Table: volumes per atom for crystals that contain indium

Here are the calculated volumes per atom for 8 crystals that contain indium, obtained with GFN1-xTB in tblite. The mean atomic mass is not an output of the calculations but is fixed by the formula.

```
crystal              mean atomic mass (u)  volume per atom (Å³)
Ga6In2BiAs6P (Imm2)                  83.6                25.698
In3As2P (P6_3mc)                     87.5                27.523
Al5In2P7 (R3m)                       41.5                22.857
In7As2P5 (R3m)                       79.2                26.965
GaIn3As3N (Pmm2)                     81.6                23.098
In4SbAs2P (P-42m)                    95.2                29.149
AlGa2InAs2P2 (Pm)                    61.6                23.151
InB6N7 (Fmm2)                        19.8                10.265
```

In4SbAs2P has the largest volume per atom in the table (29.149 Å³). The smallest volume per atom belongs to InB6N7 (10.265 Å³). There is a tendency for the mean atomic mass to be higher in crystals whose volume per atom is larger. In7As2P5 and Ga6In2BiAs6P go against this. The volume per atom of In7As2P5 is larger (26.965 Å³ against 25.698 Å³), but its mean atomic mass is lower (79.2 u against 83.6 u). For Al5In2P7 and GaIn3As3N, the volume per atom hardly differs (22.857 Å³, 23.098 Å³), while the mean atomic mass does (41.5 u, 81.6 u).